**Ionisation energy, minimum direct gap and electron affinity for a set of films that contain gallium**

Calculated with r2SCAN in the unnamed code, the ionisation energy, minimum direct gap and electron affinity of 9 films that contain gallium are summarized in the following table. Structural relaxation had been carried out beforehand with PBEsol.

```
crystal            crystal structure                     film  ionisation energy (eV)  minimum direct gap (eV)  electron affinity (eV)
Ga3SbAsP(11-20)                 P3m1                    4.1 Å                     5.4                    1.931                    3.66
Ga2SbAs(11-20)                   R3m                    6.3 Å                     5.0                    0.565                    4.71
Ga3InSb2AsP(010)                  Cm                    6.3 Å                     5.0                    0.662                    4.69
Ga3AlAs4(11-20)                  R3m                    8.0 Å                     5.3                    1.800                    4.03
AlGaIn2As4(010)                   Cm                   10.4 Å                     5.2                    1.334                    4.14
Al2GaBSb2As2(010)                 Cm                   10.0 Å                     5.3                    1.037                    4.38
GaCuSe2(110)                   I-42d                    5.9 Å                     5.5                    1.078                    4.71
GaN(10-10)                         –  14 Å, Ga at the surface                     5.9                    2.026                    3.87
Ga3AlN4(010)                      Cm                    4.7 Å                     5.8                    1.874                    3.88
```

With few exceptions, the minimum direct gap is larger where the ionisation energy is higher. Exceptions do occur. GaCuSe2(110) has a higher ionisation energy than Ga3AlAs4(11-20) (5.5 eV against 5.3 eV), yet its minimum direct gap is smaller (1.078 eV against 1.800 eV). Of the crystals in the table, 6 contain arsenic. Their mean ionisation energy is 5.2 eV, whereas that of the others is 5.7 eV.